# Films with (100) faces that contain silicon: work function and density of states near the Fermi level

The values in the following table are work function and density of states near the Fermi level for 9 films with (100) faces that contain silicon, all computed with LDA in GPAW 26.7.0. All structures had first been relaxed using PBE.

```
crystal	crystal structure	film	work function (eV)	DOS within 0.2 eV of the Fermi level (states/eV per atom)
Al2WMoSi2(100)	–	8 Å, Al at the surface	3.5	0.8
HfTiSi2Ge2(100)	C2	8.8 Å	4.3	0.5
HfPtSi2(100)	Pmn2_1	8.2 Å	4.5	0.4
TiPtSiGe(100)	Pmn2_1	5.5 Å	4.6	0.8
WMoSi4(100)	–	8 Å, Si at the surface	4.6	0.6
TaWSi4(100)	Cmmm	4.6 Å	4.7	0.9
Si3GeC2(100)	I-4m2	9.8 Å	4.7	0.1
TiTaSi4(100)	Amm2	7.1 Å	4.9	0.5
WMoSi2As2(100)	–	8 Å, As at the surface	5.0	0.7
```

The highest density of states near the Fermi level in the table belongs to TaWSi4(100) (0.9 states/eV per atom), the lowest to Si3GeC2(100) (0.1 states/eV per atom). Sorting by density of states near the Fermi level does not bring the work functions into any recognisable order.